**Computed minimum direct gap, density and lattice parameter a for crystals of space group P3m1**

We calculated the minimum direct gap, density and lattice parameter a of 14 crystals of space group P3m1 with r2SCAN+D3(BJ), running the calculations in GPAW. The table gathers the results. The mean atomic mass in the table is not a result of the calculations. It follows directly from the chemical formula.

| crystal | minimum direct gap (eV) | mean atomic mass (u) | density (g/cm³) | a (Å) |
|---|---|---|---|---|
| Bi5AsTe5Se4 | 0.3 | 138 | 7.43 | 4.22 |
| LaInTe3 | 0.7 | 127 | 5.55 | 4.56 |
| Al2SbP | 0.8 | 52 | 3.52 | 4.08 |
| W2TeSe2S | 0.9 | 114 | 9.11 | 3.32 |
| ZnCd2Se3 | 1.1 | 88 | 5.57 | 4.18 |
| Zn2HgS3 | 1.2 | 71 | 5.58 | 3.89 |
| CuBiPCl | 1.2 | 85 | 6.58 | 3.82 |
| ZnCdTe2 | 1.3 | 108 | 5.80 | 4.42 |
| W2TeSeS2 | 1.4 | 106 | 8.78 | 3.28 |
| SnPBr | 1.4 | 77 | 4.74 | 3.87 |
| W2SeS3 | 1.5 | 90 | 8.10 | 3.20 |
| LiAlS2 | 2.2 | 25 | 2.09 | 3.76 |
| Ga3AlN4 | 2.8 | 37 | 5.37 | 3.18 |
| Mg2SeS | 3.6 | 40 | 2.75 | 4.10 |

Scanning the minimum direct gap column, you will find the largest value for Mg2SeS, at 3.6 eV, and the smallest for Bi5AsTe5Se4, at 0.3 eV. As a rough rule, crystals with a higher mean atomic mass tend to have a smaller minimum direct gap. The trend breaks for W2TeSeS2 and Al2SbP: W2TeSeS2 has a higher mean atomic mass (106 u, against 52 u for Al2SbP), but the minimum direct gap of W2TeSeS2 is larger, at 1.4 eV against 0.8 eV. W2SeS3 and Zn2HgS3 break the trend as well: W2SeS3 has the higher mean atomic mass (90 u against 71 u), yet its minimum direct gap of 1.5 eV is larger than the 1.2 eV of Zn2HgS3. A mean minimum direct gap of 0.9 eV for the 5 crystals that contain tellurium stands against 1.8 eV for all the others.